For 8 crystals of space group R32 we calculated the band gap and volume per atom with LDA in VASP 6.6.1, and the table collects those values.

```json
[
  {"crystal": "VW2N3", "band gap (eV)": 0.0, "volume per atom (Å³)": 9.4},
  {"crystal": "CaHfAl2O6", "band gap (eV)": 4.0, "volume per atom (Å³)": 9.5},
  {"crystal": "SrTiAl2O6", "band gap (eV)": 1.9, "volume per atom (Å³)": 9.8},
  {"crystal": "SrHfAl2O6", "band gap (eV)": 3.8, "volume per atom (Å³)": 9.9},
  {"crystal": "SrZrAl2O6", "band gap (eV)": 3.6, "volume per atom (Å³)": 9.9},
  {"crystal": "Ta3CN2", "band gap (eV)": 0.0, "volume per atom (Å³)": 10.7},
  {"crystal": "LuAlO3", "band gap (eV)": 4.2, "volume per atom (Å³)": 10.7},
  {"crystal": "Mg5Pb", "band gap (eV)": 0.0, "volume per atom (Å³)": 22.5}
]
```

Volume per atom and band gap don't seem to be connected in any clear way for these crystals. Compare SrTiAl2O6 and SrZrAl2O6. Their volume per atom is nearly the same, 9.8 Å³ and 9.9 Å³, but their band gap differs clearly, 1.9 eV against 3.6 eV. Among these crystals, Mg5Pb has the largest volume per atom, 22.5 Å³, while VW2N3 has the smallest, 9.4 Å³. Take the 5 crystals that contain oxygen. Their mean volume per atom is 10.0 Å³. For the remaining crystals it's 14.2 Å³.